Below you'll find 6 crystals that contain arsenic with their band gaps. These are calculated values. The method was PBEsol, run in FLEUR MaX-R8.1. The structures were not relaxed with the method used here. That step was done with PBE. The mean atomic mass is not a result of the calculations. It follows from the formula.

| crystal | structure | band gap (eV) | mean atomic mass (u) |
|---|---|---|---|
| Ga4SbAsP2 | Cm | 0.0 | 67.2 |
| In3AsP2 | I-4m2 | 0.0 | 80.2 |
| In2AsP | P3m1 | 0.0 | 83.9 |
| Na2Mn2AsP | P4mm | 0.2 | 43.6 |
| Al4SbAs2P | Pm | 0.7 | 51.3 |
| AlInAsP | I2_12_12_1 | 1.0 | 61.9 |

Crystals with a higher mean atomic mass mostly have a smaller band gap. It is a tendency, not a strict rule. AlInAsP is one case that doesn't fit. Its mean atomic mass of 61.9 u is higher than the 43.6 u of Na2Mn2AsP. Its band gap of 1.0 eV is larger than the 0.2 eV of Na2Mn2AsP.

Measured band gaps are usually larger than those calculated with PBEsol.